A table of crystals of space group C2/m with their shear modulus, minimum optical phonon frequency and density

For 9 crystals of space group C2/m, the table gives the shear modulus, minimum optical phonon frequency and density. These are calculated values, obtained with PET-OMat-S in UPET 0.3.1.

```
crystal	shear modulus (GPa)	min. optical phonon at Γ (cm⁻¹)	density (g/cm³)
MnNiSb6	44.7	65	7.10
Ti5Te2Se2	44.1	86	6.03
Zr2ZnAl2Ni	54.9	92	5.88
Zr2NbWC4	173.9	96	8.89
VMn3O8	97.5	108	4.79
Mn3Ga2Fe3	61.5	113	8.03
Sc5Al2N7	144.2	115	4.16
Nb3Al8	86.9	125	4.60
Ti5Al3N8	164.5	195	4.86
```

In most of the table, the minimum optical phonon frequency grows with the shear modulus, so that a higher shear modulus tends to come with a higher minimum optical phonon frequency. Zr2NbWC4 and Nb3Al8 go against this. Although Zr2NbWC4 has the higher shear modulus of the two (173.9 GPa and 86.9 GPa), its minimum optical phonon frequency of 96 cm⁻¹ is lower than the 125 cm⁻¹ of Nb3Al8. The shear modulus ranges from 44.1 GPa for Ti5Te2Se2 up to 173.9 GPa for Zr2NbWC4.